**Calculation of volume per atom and band gap for crystals of space group P4/mmm that contain chlorine**

The table lists the volume per atom and band gap of 9 crystals of space group P4/mmm that contain chlorine, as calculated at the r2SCAN+D3(BJ) level with VASP.

| crystal | volume per atom (Å³) | band gap (eV) |
|---|---|---|
| Na2CaH2Cl2 | 22.8 | 3.14 |
| Na2CdCl2F2 | 23.4 | 3.79 |
| K2CdCl2F2 | 25.1 | 4.11 |
| NaAgICl | 25.9 | 0.76 |
| Rb2CdCl2F2 | 26.4 | 4.08 |
| Cs2CdCl2F2 | 28.2 | 4.07 |
| Cs2CaH2Cl2 | 31.0 | 4.25 |
| CsPbBrCl2 | 37.7 | 2.07 |
| CsPbBr2Cl | 39.5 | 2.03 |

The volume per atom ranges from 22.8 Å³ for Na2CaH2Cl2 to 39.5 Å³ for CsPbBr2Cl. No clear relation between the volume per atom and the band gap is apparent in this table. The volume per atom of NaAgICl, 25.9 Å³, is close to that of Rb2CdCl2F2, 26.4 Å³. The band gap, however, is 0.76 eV for NaAgICl and 4.08 eV for Rb2CdCl2F2.